## Computed mean nearest-neighbour distance and surface energy for films with (11-20) faces that contain tellurium

For 17 films with (11-20) faces that contain tellurium, mean nearest-neighbour distance and surface energy were calculated with MACE-MPA-0, using MACE. The results are tabulated below.

| crystal | crystal structure | film | mean nearest-neighbour distance (Å) | surface energy (J/m²) |
|---|---|---|---|---|
| AlInTeC(11-20) | R3m | 7.1 Å | 2.25 | 0.45 |
| YCuTeO(11-20) | P3m1 | 8.0 Å | 2.29 | -0.02 |
| Zn5TeSe2S2(11-20) | R3m | 6.1 Å | 2.38 | 0.28 |
| FeTe(11-20) | NiAs type | 6.0 Å | 2.55 | 0.65 |
| Zn3Cd2Te3Se2(11-20) | R3m | 4.4 Å | 2.56 | 0.15 |
| MgZnCdTe3(11-20) | P3m1 | 4.5 Å | 2.69 | 0.18 |
| CdPbTeS(11-20) | R3m | 6.3 Å | 2.69 | 0.16 |
| PdTe(11-20) | NiAs type | 10.5 Å | 2.72 | 0.44 |
| NaSbTeSe(11-20) | R3m | 8.4 Å | 2.76 | 0.22 |
| MgCdTe2(11-20) | R3m | 4.6 Å | 2.76 | 0.21 |
| SnPbTeS(11-20) | R3m | 11.0 Å | 2.80 | 0.25 |
| HgCdTe2(11-20) | P3m1 | 4.7 Å | 2.80 | 0.10 |
| CdSnTe2(11-20) | R-3m | 4.5 Å | 2.89 | 0.09 |
| Sn3Te2Se(11-20) | P-3m1 | 8.7 Å | 2.90 | 0.17 |
| ScTe(11-20) | NiAs type | 14.1 Å | 2.90 | 0.67 |
| SnPb4Te3S2(11-20) | R-3m | 6.6 Å | 2.93 | 0.35 |
| CdPbTe2(11-20) | R-3m | 6.6 Å | 2.98 | 0.28 |

CdPbTe2(11-20) has the largest mean nearest-neighbour distance, 2.98 Å. AlInTeC(11-20) has the smallest, 2.25 Å. Within these crystals, mean nearest-neighbour distance says little about surface energy. Similar mean nearest-neighbour distance does not mean similar surface energy. FeTe(11-20): 2.55 Å, 0.65 J/m². Zn3Cd2Te3Se2(11-20): 2.56 Å, 0.15 J/m².